### Calculated values of volume per atom and density of states near the Fermi level, crystals of space group R-3c

The following 13 crystals of space group R-3c were calculated with PBEsol in VASP. The table gives their volume per atom and density of states near the Fermi level. Mean atomic masses are taken from the chemical formulas, not from the calculations.

| crystal | mean atomic mass (u) | volume per atom (Å³) | DOS within 0.2 eV of the Fermi level (states/eV per atom) |
|---|---|---|---|
| NaS3N | 27 | 18.3 | 0.101 |
| NiH3 | 15 | 5.9 | 0.184 |
| ZnWO3 | 59 | 10.5 | 0.412 |
| Pd3C | 83 | 12.8 | 0.449 |
| LaTiO3 | 47 | 12.0 | 0.449 |
| FeSe3C | 61 | 16.0 | 0.485 |
| InWAs3 | 105 | 21.3 | 0.496 |
| LiBiSe3 | 91 | 24.1 | 0.521 |
| Mn2S3 | 41 | 14.3 | 0.560 |
| LuWAs3 | 117 | 20.7 | 0.624 |
| PdF3 | 41 | 13.1 | 0.720 |
| Mn2Te3 | 99 | 22.0 | 0.742 |
| Au2I3 | 155 | 30.1 | 0.825 |

In general, a larger volume per atom goes with a higher density of states near the Fermi level in this table. InWAs3 is an exception to this: its volume per atom is larger than that of PdF3 (21.3 Å³ against 13.1 Å³), yet its density of states near the Fermi level is lower (0.496 states/eV per atom against 0.720 states/eV per atom). Across the table, Au2I3 is at the top end of the density of states near the Fermi level range with 0.825 states/eV per atom, and NaS3N is at the bottom end with 0.101 states/eV per atom.